Crystals that contain zinc: band gap, minimum optical phonon frequency and maximum zone-centre phonon frequency without LO shift

Calculations with LDA in SIESTA gave the band gap, minimum optical phonon frequency and maximum zone-centre phonon frequency without LO shift of 10 crystals that contain zinc. The table shows the results. The mean atomic mass is not a calculated result. It follows from the formula.

```
crystal        structure  band gap (eV)  min. optical phonon at Γ (cm⁻¹)  mean atomic mass (u)  max. phonon at Γ, no LO shift (cm⁻¹)
Zn2BiBr              R3m           0.00                             22.9                 104.9                                210.33
ZnAl2S4           spinel           2.31                            116.0                  35.4                                456.88
ZnHgTeSe             R3m           0.00                             28.8                 118.1                                217.67
Cu2ZnSnSe4         I-42m           0.00                             52.9                  78.4                                240.34
Zn4Te2SeS          P-42m           1.15                             50.8                  78.5                                308.57
LiZnN       half-Heusler           0.99                            379.9                  28.8                                521.39
Zn3CdCl8            R-3m           4.04                             53.9                  49.3                                272.88
Zn3CdO4             P3m1           0.24                             44.0                  46.6                                596.79
ZnSnO3               R32           1.11                            121.5                  46.4                                648.04
HgZnTe2            P-4m2           0.18                             26.3                 130.3                                182.89
```

LiZnN has the highest minimum optical phonon frequency in the table, 379.9 cm⁻¹. Zn2BiBr has the lowest, 22.9 cm⁻¹. Crystals with a higher minimum optical phonon frequency mostly have a lower mean atomic mass. Cu2ZnSnSe4 and Zn3CdO4 break the pattern. The minimum optical phonon frequency is 52.9 cm⁻¹ for Cu2ZnSnSe4 and 44.0 cm⁻¹ for Zn3CdO4. The mean atomic mass is 78.4 u for Cu2ZnSnSe4 and 46.6 u for Zn3CdO4, so that of Cu2ZnSnSe4 is higher.